The table lists the Young's modulus, Debye temperature and refractive index of 11 crystals of four elements, calculated with PBEsol in VASP 6.6.1.

```
crystal     structure  Young's modulus (GPa)  elastic Debye temperature (K)  long-wavelength refractive index
CsRbPdCl6       F-43m                     18                            155                              1.90
Mg4AsBrCl4       Amm2                     27                            224                              1.91
CaMg2CdS4          Cm                     32                            235                              2.12
ScInW2O8        P-3m1                     46                            238                              1.92
Al2BAsP2         Imm2                    147                            549                              3.16
Y2GaInN4         P2/m                    175                            443                              3.01
LaY2AlO6           R3                    178                            490                              2.12
Ba2TiPbO6       Fm-3m                    217                            468                              2.48
LaSc2AlO6          R3                    228                            613                              2.18
BaSrZr2O6       Fm-3m                    242                            555                              2.19
Sc2Al2InN5       C2/m                    343                            780                              2.81
```

There is a tendency for a higher Debye temperature to go with a higher refractive index. The trend does not hold everywhere. Compared with Y2GaInN4, LaSc2AlO6 has a higher Debye temperature (613 K against 443 K), but its refractive index is lower (2.18 against 3.01).